Computed values of mean nearest-neighbour distance and density for crystals of two elements

Listed here are 10 crystals of two elements together with their mean nearest-neighbour distance and density, each calculated with EAM in LAMMPS 22 Jul 2025.

| crystal | structure | mean nearest-neighbour distance (Å) | density (g/cm³) |
|---|---|---|---|
| Al2Cu | C2/m | 2.629 | 4.74 |
| ZrTi3 | P6_3/mmc | 2.969 | 5.15 |
| ZrCu | P4/nmm | 2.670 | 7.79 |
| ZrPd | CsCl type | 2.942 | 8.38 |
| Al2Pt | I4/mmm | 2.754 | 8.76 |
| Co6Pd | P-3m1 | 2.504 | 9.26 |
| TiTa | P3m1 | 2.904 | 10.70 |
| WMo3 | Cmmm | 2.733 | 12.45 |
| Ag2Pt | CdI2 type | 2.776 | 14.35 |
| Ta3Ag | Cu3Au type | 2.941 | 15.01 |

ZrTi3 shows the largest mean nearest-neighbour distance, 2.969 Å, whereas Co6Pd shows the smallest, 2.504 Å. The table does not suggest any clear connection between the mean nearest-neighbour distance and the density.